The table below lists the density of states near the Fermi level and work function of 12 films with (001) faces, calculated with RPBE in VASP. The geometries are taken from an earlier relaxation carried out with PBE.

| crystal | crystal structure | film | DOS within 0.2 eV of the Fermi level (states/eV per atom) | work function (eV) |
|---|---|---|---|---|
| TaVWSi6(001) | – | 13 Å, V at the surface | 0.6 | 4.2 |
| RhSi(001) | P2_1/c | 5.1 Å | 0.5 | 4.4 |
| LaNiBN(001) | P4/nmm | 22.4 Å | 0.5 | 2.0 |
| Fe2Au3(001) | – | 10 Å, Fe at the surface | 1.1 | 4.0 |
| TiSi2(001) | Fddd | 10.7 Å | 0.6 | 3.6 |
| Ta2WSi6(001) | – | 13 Å, Ta at the surface | 0.6 | 4.0 |
| TaNbWSi6(001) | – | 13 Å, Nb at the surface | 0.5 | 3.8 |
| Ag3Au2(001) | – | 10 Å, Au at the surface | 0.3 | 4.8 |
| CoCu2(001) | I4/mmm | 5.6 Å | 0.9 | 4.5 |
| W(001) | bcc | 14.3 Å | 0.8 | 4.0 |
| VO2(001) | P4_2/mnm | 7.1 Å | 0.4 | 4.7 |
| ScSb(001) | rock salt | 8.8 Å | 0.2 | 4.0 |

The work function ranges from 2.0 eV for LaNiBN(001) to 4.8 eV for Ag3Au2(001). Within this table there is no discernible connection between the density of states near the Fermi level and the work function.